Minimum direct gap, electron affinity and ionisation energy for a set of films with (001) faces

The table below lists the minimum direct gap, electron affinity and ionisation energy of 16 films with (001) faces, calculated with PBEsol in Quantum ESPRESSO. The structures used here come from an earlier relaxation with PBE, not with the method of the present calculations.

| crystal | crystal structure | film | minimum direct gap (eV) | electron affinity (eV) | ionisation energy (eV) |
|---|---|---|---|---|---|
| KF(001) | rock salt | 16.3 Å | 5.29 | 0.7 | 6.0 |
| KNaTe(001) | Pnma | 4.7 Å | 1.93 | 1.3 | 3.2 |
| MgF2(001) | rutile | 10.8 Å | 6.04 | 1.8 | 7.9 |
| MgHf2O5(001) | Cmcm | 15.7 Å | 3.82 | 1.9 | 5.5 |
| Sr2ZrHfO6(001) | P2_1/c | 8.8 Å | 3.55 | 2.3 | 5.8 |
| Hf2Ge3O10(001) | – | 7 Å, Hf at the surface | 1.44 | 2.4 | 3.9 |
| HfSiO4(001) | I4_1/a | 10.5 Å | 4.73 | 2.9 | 7.5 |
| ZrO2(001) | I4_1/amd | 10.8 Å | 3.23 | 2.9 | 6.0 |
| SnSe(001) | rock salt | 12.0 Å | 0.45 | 3.8 | 4.2 |
| Ti2Ge3O10(001) | – | 7 Å, Ti at the surface | 1.66 | 3.9 | 5.5 |
| ZrGeO4(001) | – | 11 Å, O at the surface | 3.64 | 3.9 | 7.5 |
| CdSe2(001) | Pa-3 | 13.5 Å | 0.76 | 4.4 | 5.0 |
| ZrGeSeO3(001) | – | 11 Å, Se at the surface | 0.71 | 4.6 | 4.9 |
| SiO2(001) | P4_12_12 | 8.9 Å | 3.55 | 4.6 | 8.2 |
| TiS2(001) | Fd-3m | 9.8 Å | 0.15 | 5.8 | 6.0 |
| GeO2(001) | – | 7 Å, Ge at the surface | 0.46 | 6.6 | 7.1 |

The minimum direct gap ranges from 0.15 eV for TiS2(001) to 6.04 eV for MgF2(001). If you compare the minimum direct gap and the electron affinity column, you will see that a larger minimum direct gap mostly goes with a smaller electron affinity. Not every pair fits. Take HfSiO4(001) (minimum direct gap 4.73 eV, electron affinity 2.9 eV) and KNaTe(001) (minimum direct gap 1.93 eV, electron affinity 1.3 eV): HfSiO4(001) has the larger minimum direct gap, yet its electron affinity is larger. Among the crystals in the table, 3 contain selenium. Their mean minimum direct gap is 0.64 eV, compared with 3.04 eV for all others.